## Data set: films that contain niobium and their density of states near the Fermi level and work function

Below are 8 films that contain niobium. Their density of states near the Fermi level and work function were computed at the PW91 level with GPAW 26.7.0. The crystal structures were relaxed beforehand with PBE.

```json
[
  {"crystal": "HfTaNbC3(110)", "crystal structure": "I4mm", "film": "9.1 Å", "DOS within 0.2 eV of the Fermi level (states/eV per atom)": 0.24, "work function (eV)": 3.52},
  {"crystal": "NbV(010)", "crystal structure": "Cmmm", "film": "18.6 Å", "DOS within 0.2 eV of the Fermi level (states/eV per atom)": 1.50, "work function (eV)": 4.52},
  {"crystal": "TaNbAsP(010)", "crystal structure": "Imm2", "film": "8.5 Å", "DOS within 0.2 eV of the Fermi level (states/eV per atom)": 0.73, "work function (eV)": 4.65},
  {"crystal": "Ta2NbC3(110)", "crystal structure": "–", "film": "10 Å, Nb at the surface", "DOS within 0.2 eV of the Fermi level (states/eV per atom)": 0.36, "work function (eV)": 3.90},
  {"crystal": "NbN(11-20)", "crystal structure": "WC type", "film": "8.9 Å", "DOS within 0.2 eV of the Fermi level (states/eV per atom)": 0.56, "work function (eV)": 4.11},
  {"crystal": "NbMoAs2(010)", "crystal structure": "P2_1/m", "film": "6.9 Å", "DOS within 0.2 eV of the Fermi level (states/eV per atom)": 0.67, "work function (eV)": 4.33},
  {"crystal": "TaNbC2(11-20)", "crystal structure": "P-6m2", "film": "6.2 Å", "DOS within 0.2 eV of the Fermi level (states/eV per atom)": 0.61, "work function (eV)": 4.17},
  {"crystal": "TaNb2C3(001)", "crystal structure": "I4/mmm", "film": "6.7 Å", "DOS within 0.2 eV of the Fermi level (states/eV per atom)": 0.39, "work function (eV)": 3.58}
]
```

The density of states near the Fermi level and the work function go roughly hand in hand here. A higher density of states near the Fermi level generally comes with a larger work function. An example against the trend is NbV(010) compared with TaNbAsP(010). With 1.50 states/eV per atom against 0.73 states/eV per atom, NbV(010) has the higher density of states near the Fermi level. Its work function, however, is smaller: 4.52 eV against 4.65 eV.

Of the crystals in the table, 4 contain carbon. Their average work function is 3.79 eV. For the remaining crystals the average is 4.40 eV. The largest work function in the table belongs to TaNbAsP(010), at 4.65 eV. The smallest belongs to HfTaNbC3(110), at 3.52 eV.